# Crystals of two elements, computed effective electron mass, effective hole mass and band gap

For 9 crystals of two elements, the effective electron mass, effective hole mass and band gap were calculated in CP2K with LDA. The results are tabulated here. Geometries come from an earlier relaxation with r2SCAN+D3(BJ).

\begin{tabular}{lrrr}
\hline
crystal & electron mass (mₑ) & hole mass (mₑ) & band gap (eV) \\
\hline
Bi2Te3 (R-3m) & 0.089 & 0.128 & 0.3 \\
GaSe (P6\_3mc) & 0.098 & 0.199 & 0.7 \\
GaSe (P6\_3/mmc) & 0.099 & 0.202 & 0.7 \\
GaTe (C2/m) & 0.166 & 0.296 & 0.9 \\
HgBr (I4/mmm) & 0.335 & 0.641 & 1.7 \\
PbI2 (CdI2 type) & 0.292 & 0.904 & 2.0 \\
AsS (P2\_1/c) & 0.790 & 1.156 & 1.5 \\
Sb2O3 (Fd-3m) & 0.773 & 1.829 & 3.1 \\
SiBr4 (P2\_1/c) & 0.770 & 2.410 & 3.8 \\
\hline
\end{tabular}

In most cases, the band gap is larger where the effective hole mass is larger. Compare AsS and HgBr: effective hole mass 1.156 mₑ against 0.641 mₑ, band gap 1.5 eV against 1.7 eV. Despite the larger effective hole mass, AsS has the smaller band gap. Averaged over the 3 crystals that contain gallium, the effective hole mass is 0.232 mₑ. Averaged over the others, it is 1.178 mₑ.